Calculated density and mean nearest-neighbour distance of crystals of space group P3m1

Here we look at 8 crystals of space group P3m1. Their density and mean nearest-neighbour distance were calculated in LAMMPS with bond-order, and the table below shows the results. Keep in mind that the mean atomic mass needs no calculation at all: the formula alone determines it.

| crystal | density (g/cm³) | mean atomic mass (u) | mean nearest-neighbour distance (Å) |
|---|---|---|---|
| Zn2CdTe3 | 5.88 | 104.33 | 2.639 |
| Zn3CdTe4 | 5.88 | 102.37 | 2.631 |
| ZnCd2Te3 | 5.87 | 112.17 | 2.708 |
| ZnCd5Te6 | 5.86 | 116.09 | 2.756 |
| ZnCdTe2 | 5.85 | 108.25 | 2.667 |
| Cd2TeSe | 5.84 | 107.85 | 2.663 |
| Cd3TeSe2 | 5.83 | 103.80 | 2.641 |
| Cd4TeSe3 | 5.82 | 101.77 | 2.634 |

The mean nearest-neighbour distance ranges from 2.631 Å for Zn3CdTe4 up to 2.756 Å for ZnCd5Te6. If you plot the mean nearest-neighbour distance against the mean atomic mass, most points follow a rising trend, so a higher mean atomic mass usually means a larger mean nearest-neighbour distance. Contrary to this tendency, Zn2CdTe3 has a higher mean atomic mass than Cd3TeSe2 (104.33 u against 103.80 u), while its mean nearest-neighbour distance is smaller (2.639 Å against 2.641 Å).